## Crystals of four elements: maximum zone-centre phonon frequency without LO shift, density and minimum optical phonon frequency

Here are the maximum zone-centre phonon frequency without LO shift, density and minimum optical phonon frequency for 17 crystals of four elements. All values were calculated with PET-OMat-S, using UPET 0.3.1.

```
crystal              max. phonon at Γ, no LO shift (cm⁻¹)  density (g/cm³)  min. optical phonon at Γ (cm⁻¹)
VWCN (I-4m2)                                          606            11.15                             -235
Co4NiAg2Pt (P4/mmm)                                   260            10.94                              -98
MgTiOs2C4 (P4mm)                                     1215             8.69                              -92
CoCuPdSn (P3m1)                                       269             8.62                               98
Mn6GeSnC2 (P4/mmm)                                    664             7.91                               98
Al2Co2CuIr (P-4m2)                                    394             7.60                             -116
Nb2Cr2CN (P4mm)                                       602             7.55                              146
HfTi2VO8 (P422)                                       748             6.20                               79
CdSnPbS3 (P3m1)                                       228             6.11                               44
La4Mn3FeSi4 (Pmm2)                                    359             5.91                               73
Sr2MnTeO6 (I4/m)                                      664             5.58                              -60
Zn2CdCuO4 (Amm2)                                      545             5.49                               34
SnSeSN2 (I-4m2)                                       602             5.38                              -61
MnAl4HgSe8 (F-43m)                                    346             5.12                               55
In2CuAgS4 (I-4)                                       300             4.70                               42
Sr2ZnPdSi6 (Cm)                                       335             4.45                               81
Mg3Pb2SeS4 (Imm2)                                     339             4.05                              -39
```

Knowing the density of one of these crystals doesn't tell you much about its minimum optical phonon frequency. Compare MgTiOs2C4 and CoCuPdSn. Their densities are 8.69 g/cm³ and 8.62 g/cm³, nearly equal, but their minimum optical phonon frequencies are -92 cm⁻¹ and 98 cm⁻¹. To read the phonon table: negative frequencies are imaginary frequencies. When one appears, the structure cannot be stable in this form.